## Ionisation energy, minimum direct gap and electron affinity of single layers

The ionisation energy, minimum direct gap and electron affinity of 8 single layers were calculated with RPBE in GPAW 26.7.0 and are gathered in the table that follows. Structural relaxation was done separately, with PBEsol, prior to the calculations reported here.

```
crystal  ionisation energy (eV)  minimum direct gap (eV)  electron affinity (eV)
ZrMo2O8                   8.522                    3.111                    5.50
ZrTe2O8                   8.444                    2.793                    5.69
SnSeS                     6.046                    1.217                    4.99
TiSn2S6                   6.310                    1.010                    5.64
Sb2Se3                    5.027                    0.893                    4.20
Sb2Te3                    4.705                    0.822                    3.92
ZrSeS                     5.758                    0.740                    5.08
Hf2TiS6                   6.040                    0.622                    5.43
```

- At 3.111 eV, the minimum direct gap of ZrMo2O8 is the largest listed, whereas that of Hf2TiS6, at 0.622 eV, is the smallest.
- As a rule, though with exceptions, a crystal whose ionisation energy is higher also has a larger minimum direct gap.
- Not every pair follows it, however. For Hf2TiS6 the ionisation energy is 6.040 eV and for Sb2Se3 it is 5.027 eV, so Hf2TiS6 has the higher ionisation energy, but its minimum direct gap of 0.622 eV is smaller than the 0.893 eV found for Sb2Se3.